Table of longitudinal speed of sound and lattice parameter a for crystals of space group P-4m2

The table lists longitudinal speed of sound and lattice parameter a for 15 crystals of space group P-4m2. All values were calculated with LDA in GPAW.

```
crystal   longitudinal speed of sound (km/s)  a (Å)
NbSiC2                                   7.4   3.17
MgZnO2                                   6.8   3.19
ZnCdO2                                   5.1   3.30
Ge3C                                     5.9   3.57
CdZnS2                                   4.8   3.88
Al2AsP                                   6.7   3.92
SiGe3                                    5.7   3.94
GaInP2                                   5.5   3.97
MgHgS2                                   4.1   4.07
GaInAs2                                  4.5   4.11
HgCdSe2                                  3.3   4.27
Ga3InSb4                                 3.9   4.35
ZnCdTe2                                  3.6   4.36
GaInSb2                                  3.8   4.40
ZnHg3Te4                                 3.0   4.46
```

- A larger lattice parameter a mostly goes with a lower longitudinal speed of sound in this table.
- An example that breaks the trend is Al2AsP, whose lattice parameter a of 3.92 Å is larger than the 3.30 Å of ZnCdO2, but whose longitudinal speed of sound of 6.7 km/s is higher than the 5.1 km/s of ZnCdO2.
- SiGe3 and CdZnS2 also break the trend. SiGe3 has the larger lattice parameter a (3.94 Å against 3.88 Å), but its longitudinal speed of sound of 5.7 km/s is higher than the 4.8 km/s of CdZnS2.